## Worked example: formation energy and volume per atom of crystals that contain neodymium

Here 9 crystals that contain neodymium are set out with their formation energy and volume per atom. None of these figures is measured: each was computed with PBE in VASP.

| crystal | structure | formation energy (eV/atom) | volume per atom (Å³) |
|---|---|---|---|
| Nd3NiB3C3 | P6_3/m | -0.005 | 18.6 |
| Nd4Fe16B3C | P-6m2 | -0.113 | 13.3 |
| Nd4FeHg | F-43m | -0.124 | 27.5 |
| NdCo9Si4 | I4/mcm | -0.479 | 12.2 |
| Nd3Mn20Ge6 | Fm-3m | 0.163 | 14.9 |
| Nd7Fe4B9 | C2/m | -0.006 | 18.0 |
| NdIn2Tl2Ni4 | P6_3/mmc | -0.089 | 19.0 |
| Nd2Ga2Fe15 | R-3m | -0.001 | 13.8 |
| Nd3NiAu5 | R-3 | -0.643 | 22.4 |

No crystal in the table exceeds the volume per atom of Nd4FeHg, which is 27.5 Å³, and none falls below that of NdCo9Si4, which is 12.2 Å³. Setting the formation energy against the volume per atom, we find no consistent pattern in these crystals. PBE usually gives volumes slightly larger than measured, and so densities slightly too low.